We calculated the minimum direct gap and lattice parameter a of 7 crystals of space group P31m with PBEsol+D3 in SIESTA. The results are collected in the table.

```
crystal     minimum direct gap (eV)   a (Å)
Cd5HgSeS5                       1.0  7.1721
Al5InSb6                        0.9  7.5870
ZnCd5SeS5                       1.3  7.0442
Al5InP6                         2.1  6.7587
Zn6Te3SeS2                      0.4  7.0436
Al5InN6                         3.2  5.4950
Al5InAs6                        1.6  7.0196
```

The lattice parameter a and the minimum direct gap tend to run in opposite directions: a larger lattice parameter a usually comes with a smaller minimum direct gap. Cd5HgSeS5 does not follow this tendency: its lattice parameter a is larger than that of Zn6Te3SeS2 (7.1721 Å compared with 7.0436 Å), yet its minimum direct gap is larger (1.0 eV compared with 0.4 eV).

Al5InSb6 shows the largest lattice parameter a in the table, 7.5870 Å, while Al5InN6 shows the smallest, 5.4950 Å. Although the lattice parameter a of Zn6Te3SeS2 (7.0436 Å) is close to that of Al5InAs6 (7.0196 Å), their minimum direct gap differs clearly: 0.4 eV against 1.6 eV.